Here I collect 6 films with (110) faces and give their density of states near the Fermi level and net spin moment per atom, each calculated with PBEsol using Quantum ESPRESSO.

\begin{tabular}{lrrrr}
\hline
crystal & crystal structure & film & DOS within 0.2 eV of the Fermi level (states/eV per atom) & net moment per atom (μB) \\
\hline
Fe2PdRu(110) & P4/mmm & 8.4 Å & 1.36 & 1.815 \\
FePd(110) & P4/mmm & 5.7 Å & 0.97 & 1.762 \\
MnCoNiPd(110) & Pmm2 & 6.3 Å & 0.93 & 1.649 \\
Co2CuPt(110) & Pmmm & 8.4 Å & 1.11 & 1.004 \\
CoCuSi(110) & – & 8 Å, Cu at the surface & 0.72 & 0.103 \\
Ti2In3N5(110) & – & 8 Å, Ti at the surface & 0.49 & 0.092 \\
\hline
\end{tabular}

The density of states near the Fermi level ranges from 0.49 states/eV per atom for Ti2In3N5(110) to 1.36 states/eV per atom for Fe2PdRu(110). A higher density of states near the Fermi level usually goes with a larger net spin moment per atom here. Compare Co2CuPt(110) with FePd(110). Although Co2CuPt(110) has the higher density of states near the Fermi level, 1.11 states/eV per atom against 0.97 states/eV per atom, its net spin moment per atom of 1.004 μB is smaller than that of FePd(110), 1.762 μB. If I take the 3 crystals that contain palladium, their densities of states near the Fermi level average 1.09 states/eV per atom. For the rest of the table the average is 0.77 states/eV per atom.